Calculated with rVV10 in VASP, the band gaps of 10 crystals that contain aluminium are set out below. Each structure had first been relaxed with PBE. Mean atomic masses are taken from the formulae and do not come from the calculations.

```
crystal	structure	band gap (eV)	mean atomic mass (u)
AlFeCo2	P4/mmm	0.00	50
Sc4AlInN6	C2/m	0.94	34
AlInP2	R3m	1.30	51
Al3GaIn2N6	P31m	1.38	39
Al2GaInN4	I-4	1.91	37
NbAlO4	P-4m2	2.17	31
AlGa3O6	Cm	2.30	33
Al3InO6	Cm	2.99	29
YAl6InO12	P1	3.34	28
AlBN2	P3m1	4.33	16
```

Crystals with a larger band gap tend to have a lower mean atomic mass. The tendency does not hold for Al3GaIn2N6 and Sc4AlInN6. Here the crystal with the larger band gap, Al3GaIn2N6 (1.38 eV against 0.94 eV), has the higher mean atomic mass (39 u against 34 u). Of the crystals listed, AlBN2 has the largest band gap (4.33 eV) and AlFeCo2 the smallest band gap (0.00 eV).

It should be borne in mind that calculations such as these do not establish whether the crystals can be made. Several exist only on paper.